## Crystals that contain gallium: band gaps

This entry covers 6 crystals that contain gallium. Their band gaps were calculated with r2SCAN, using GPAW 26.7.0. Mean atomic masses are taken from the formulas.

```
crystal             mean atomic mass (u)  band gap (eV)
Al5GaSb6 (Pmm2)                       78           1.29
AlGa3Sb2As2 (Pmm2)                    79           0.62
Al3Ga2BAs6 (P3m1)                     57           0.28
GaCu5Hg2 (Fmmm)                       99           0.00
Ga3Sb2As (P3m1)                       88           0.00
Ga3Te2S (P-3m1)                       83           0.00
```

Crystals with a larger band gap mostly have a lower mean atomic mass. The tendency has exceptions. Al5GaSb6 and Al3Ga2BAs6 do not fit the tendency. The band gap is 1.29 eV for Al5GaSb6 and 0.28 eV for Al3Ga2BAs6. The mean atomic mass is 78 u for Al5GaSb6 and 57 u for Al3Ga2BAs6, so the mean atomic mass of Al5GaSb6 is higher. The 3 crystals that contain aluminium have a mean band gap of 0.73 eV. The others have a mean of 0.00 eV.